## Table of minimum direct gaps for crystals of space group Pmm2

Calculations with PBE0 in the unnamed plane-wave code yield the minimum direct gaps of 10 crystals of space group Pmm2, which the table collects. The structures entering these calculations are those obtained earlier by relaxation with PBEsol. Mean atomic masses are given by the formula of each crystal and are not calculated results.

| crystal | mean atomic mass (u) | minimum direct gap (eV) |
|---|---|---|
| Al5GaSb6 | 77.93 | 2.40 |
| ZrTiPb2O6 | 64.95 | 4.34 |
| Al5GaAs6 | 54.51 | 2.75 |
| W3TeO12 | 54.44 | 3.44 |
| Ba2TiSnO6 | 53.72 | 4.81 |
| W3MoO12 | 52.47 | 2.19 |
| W3SeO12 | 51.40 | 3.14 |
| Ta2NbVO10 | 47.55 | 3.69 |
| Mg2ZnCdO4 | 36.30 | 4.53 |
| Al5GaP6 | 32.54 | 2.96 |

The mean atomic mass does not follow the minimum direct gap in any recognisable way within this table.